# Antimony-doped crystals compared by substitution energy, distance to the site's neighbours, density of states near the Fermi level and change in volume per atom

This entry covers 7 antimony-doped crystals. Their substitution energy, distance to the site's neighbours, density of states near the Fermi level and change in volume per atom come from r2SCAN calculations run in the unnamed plane-wave code.

| crystal | crystal structure | defect | substitution energy (eV) | mean distance to neighbours (Å) | DOS within 0.4 eV of the Fermi level (states/eV per atom) | change in volume (%) |
|---|---|---|---|---|---|---|
| Ni3Si | Cu3Au type | Sb-doped, cell of 32 atoms | 1.7 | 2.5455 | 0.572 | 2.6 |
| FeCo | CsCl type | Sb-doped, cell of 32 atoms | 1.2 | 2.5498 | 0.448 | 2.3 |
| Ge2Sn3 | Cm | Sb-doped, cell of 30 atoms | 0.0 | 3.1631 | 0.409 | 0.2 |
| ZrN | rock salt | Sb-doped, cell of 32 atoms | 7.3 | 2.3189 | 0.304 | 1.4 |
| TaSi4C5 | P3m1 | Sb-doped, cell of 40 atoms | 3.3 | 2.1450 | 0.181 | 0.5 |
| UOs2Si2 | I4/mmm | Sb-doped, cell of 40 atoms | 2.0 | 2.5673 | 0.576 | 1.6 |
| Pd | fcc | Sb-doped, cell of 27 atoms | -2.1 | 2.7759 | 1.454 | 1.1 |

Crystals with a higher substitution energy mostly have a smaller distance to the site's neighbours. Sb-doped Ge2Sn3 and Sb-doped Pd go against this: Sb-doped Ge2Sn3 has a substitution energy of 0.0 eV and Sb-doped Pd one of -2.1 eV, but the distance to the site's neighbours is 3.1631 Å for Sb-doped Ge2Sn3 and 2.7759 Å for Sb-doped Pd, so that of Sb-doped Ge2Sn3 is larger. The substitution energy ranges from -2.1 eV for Sb-doped Pd up to 7.3 eV for Sb-doped ZrN.

The defects carry no charge, and the energies assume atoms are exchanged with the pure elements.